The following table brings together 6 crystals of space group P-3m1 that contain tellurium, with minimum direct gap, density, lattice parameter c and mean nearest-neighbour distance for each, as calculated with WC in the program SIESTA 5.4.2.

| crystal | minimum direct gap (eV) | density (g/cm³) | c (Å) | mean nearest-neighbour distance (Å) |
|---|---|---|---|---|
| Sr2CaTe3 | 2.640 | 4.824 | 11.253 | 3.2306 |
| KLiCu2Te2 | 1.015 | 5.217 | 8.185 | 2.7963 |
| NaLiCu2Te2 | 0.987 | 5.525 | 7.594 | 2.7529 |
| RbLiCu2Te2 | 0.891 | 5.529 | 8.501 | 2.8206 |
| Pb3Te2S | 0.618 | 8.080 | 10.897 | 3.1135 |
| Ge3Te2S | 0.212 | 5.809 | 9.948 | 2.8561 |

As a rule, crystals with a higher density here have a smaller minimum direct gap, though the pattern is not without exceptions. Pb3Te2S and Ge3Te2S go against the tendency: Pb3Te2S has the higher density of the two (8.080 g/cm³ against 5.809 g/cm³), while its minimum direct gap is larger (0.618 eV against 0.212 eV). When only one element changes, down a group of the periodic table, the minimum direct gap goes up at some steps and down at others: NaLiCu2Te2 0.987 eV, KLiCu2Te2 1.015 eV, RbLiCu2Te2 0.891 eV.